Here we present shear modulus and mean nearest-neighbour distance for 18 crystals that contain calcium, all calculated with MACE-MPA-0 in MACE. The calculations say nothing about whether each of these crystals can be made, and a few are so far only on paper.

| crystal | structure | shear modulus (GPa) | mean nearest-neighbour distance (Å) |
|---|---|---|---|
| CaZrTa2O8 | C2 | 62.3 | 1.972 |
| Ca3Ti2SnO9 | Amm2 | 32.6 | 1.991 |
| CaSc2ZrO6 | P2_1/c | 62.2 | 2.079 |
| Ca2HfRuO6 | C2/m | 63.9 | 2.088 |
| CaLaTi2O6 | Fm-3m | 94.2 | 2.125 |
| SrCaPt6O8 | Pm-3 | 59.3 | 2.138 |
| CaSnO3 | cubic perovskite | 83.1 | 2.202 |
| Ba2CaNb3O9 | Cmmm | 59.0 | 2.213 |
| Ca3PbO4 | C2/m | 57.9 | 2.406 |
| Ca4BiPO | I4mm | 32.8 | 2.594 |
| Ca3GaO | Pm-3m | 30.8 | 2.603 |
| Ca3BiN | Pm-3m | 39.4 | 2.664 |
| CaAg4As2 | R-3m | 19.3 | 2.772 |
| CaCd2SbP | P3m1 | 20.5 | 2.830 |
| Ca2MgGe2Pb | P-4m2 | 6.8 | 2.965 |
| SrCaTeS | R3m | 26.1 | 3.040 |
| BaCa2Sb2 | Cmc2_1 | 17.9 | 3.221 |
| SrCaMg4 | P6_3mc | 17.0 | 3.330 |

As a general tendency, the shear modulus is lower in crystals whose mean nearest-neighbour distance is larger. CaSnO3 and Ca3Ti2SnO9 go against this trend: CaSnO3 has the larger mean nearest-neighbour distance of the two (2.202 Å against 1.991 Å), yet its shear modulus is higher (83.1 GPa against 32.6 GPa). At the two ends of the shear modulus range sit CaLaTi2O6, with 94.2 GPa, and Ca2MgGe2Pb, with 6.8 GPa.